We calculated the effective electron mass and band gap of 6 crystals that contain potassium with revPBE in FLEUR. The table gives the values. The geometries came from an earlier relaxation with PBEsol. The mean atomic mass was taken from the chemical formula and was not calculated.

| crystal | electron mass (mₑ) | band gap (eV) | mean atomic mass (u) |
|---|---|---|---|
| Rb4KNaAu2O2 (P4/mmm) | 0.372 | 0.476 | 83 |
| KTaO3 (cubic perovskite) | 0.405 | 2.264 | 54 |
| KH (rock salt) | 0.532 | 3.651 | 20 |
| K4Br3Cl (Im-3m) | 0.356 | 4.620 | 54 |
| K4BrCl3 (Im-3m) | 0.389 | 5.129 | 43 |
| CsKF2 (P4/mmm) | 0.491 | 5.467 | 53 |

The mean atomic mass and the effective electron mass mostly ran in opposite directions: crystals with a higher mean atomic mass generally showed a smaller effective electron mass. Against this tendency, Rb4KNaAu2O2 had a higher mean atomic mass than K4Br3Cl (83 u against 54 u) but an effective electron mass that was larger (0.372 mₑ against 0.356 mₑ). The largest effective electron mass in the table was found for KH (0.532 mₑ), the smallest effective electron mass for K4Br3Cl (0.356 mₑ).